The table below lists the distance to the site's neighbours, change in volume per atom and density of states near the Fermi level of 10 point defects in crystals that contain cobalt, all calculated with PBEsol in VASP.

| crystal | crystal structure | defect | mean distance to neighbours (Å) | change in volume (%) | DOS within 0.4 eV of the Fermi level (states/eV per atom) |
|---|---|---|---|---|---|
| FeCo | P3m1 | 16.7% Ni | 2.463 | 0.3 | 1.41 |
| LiCoAs | P4/nmm | 25% Ga | 2.652 | 1.1 | 0.63 |
| CoPtSi2 | Pmc2_1 | 12.5% Au | 2.652 | 0.6 | 0.26 |
| Al3CoNi2 | P-3m1 | 25% Au | 2.605 | 6.2 | 0.55 |
| Fe7CoNi6 | P4/mmm | 8.33% Cu | 2.505 | 0.7 | 0.95 |
| CoNi | P4/mmm | 25% Fe | 2.455 | 1.0 | 1.10 |
| CoSi2 | I4/mmm | Ga-doped, +1% biaxial strain in the (001) plane, cell of 24 atoms | 2.367 | 0.7 | 0.40 |
| Co3Pt5Si7Ge | Pm | 14.3% Al | 2.552 | 1.0 | 0.27 |
| Co2B | I4/mcm | Al-doped, cell of 24 atoms | 2.248 | 4.6 | 1.09 |
| CoNi3Si4 | R3 | Mn-doped, cell of 32 atoms | 2.361 | 0.2 | 0.32 |

In this table the change in volume per atom and the distance to the site's neighbours show no clear relation to each other. The change in volume per atom ranges from 0.2 % for Mn-doped CoNi3Si4 up to 6.2 % for Al3CoNi2 with 25% Au.